Calculated values of the effective electron mass and density are given below for 9 crystals of four elements. They were obtained with PBEsol, using GPAW 26.7.0.

| crystal | structure | electron mass (mₑ) | density (g/cm³) |
|---|---|---|---|
| TiZnSb2S6 | R3 | 0.66 | 4.33 |
| LaLuAl2O6 | Fm-3m | 0.48 | 7.44 |
| CsRbPb2F6 | P4/mmm | 0.44 | 5.67 |
| KZr2BiO6 | P4/mmm | 0.44 | 6.32 |
| Rb2SnPbF6 | P4/mmm | 0.41 | 4.81 |
| ScTaGe2O6 | Fm-3m | 0.28 | 6.12 |
| Sr2SnPbO6 | I4/m | 0.27 | 7.13 |
| Mg2Zn2SeS3 | Pmm2 | 0.19 | 3.40 |
| Mg2Cd4Te3Se3 | P3m1 | 0.09 | 5.08 |

The highest density in the table is found for LaLuAl2O6 (7.44 g/cm³), and the lowest density for Mg2Zn2SeS3 (3.40 g/cm³). When the entries are compared, no systematic connection is found between the effective electron mass and the density. The 4 crystals that contain oxygen have a mean density of 6.75 g/cm³, while the mean for the remaining crystals is 4.66 g/cm³.

The calculations do not establish that every one of these crystals can be made, and a number of them exist only on paper.